## Computed minimum direct gaps for crystals that contain germanium

Listed here are minimum direct gaps for 13 crystals that contain germanium. The values were obtained from calculations with rSCAN in GPAW. The crystal structures had been relaxed beforehand with PBEsol. The mean atomic mass is not a calculated result. It follows directly from the chemical formula.

```
crystal          minimum direct gap (eV)  mean atomic mass (u)
Ru2SiGe (P2_1)                      0.35                  75.7
SiGe (P-6m2)                        0.81                  50.4
Si3GeO8 (Pmmm)                      4.68                  23.7
CsGeCl3 (R3m)                       1.31                  62.4
Zr2SiGeO8 (I-4)                     4.86                  34.3
Fe4Si3Ge (R3)                       0.29                  47.5
GeO2 (C2/c)                         4.30                  34.9
SiGe (P3m1)                         0.84                  50.4
Ge4TeSe3 (R3m)                      0.21                  81.9
Si3GeC4 (P3m1)                      3.75                  25.6
GeO2 (P3_221)                       4.13                  34.9
Si3GeC2 (Cc)                        0.36                  30.2
SiGeSnO6 (P2)                       3.55                  35.0
```

In general, the minimum direct gap is smaller where the mean atomic mass is higher. One exception is given by SiGeSnO6 and Si3GeC2, with values of mean atomic mass of 35.0 u and 30.2 u and values of minimum direct gap of 3.55 eV and 0.36 eV. Here the crystal with the higher mean atomic mass, SiGeSnO6, has the larger minimum direct gap. A second departure is seen between CsGeCl3 and Fe4Si3Ge. The mean atomic mass is higher for CsGeCl3 (62.4 u) than for Fe4Si3Ge (47.5 u), whereas the minimum direct gap is larger for CsGeCl3 (1.31 eV) than for Fe4Si3Ge (0.29 eV). Zr2SiGeO8 shows the largest minimum direct gap of the table and Ge4TeSe3 the smallest.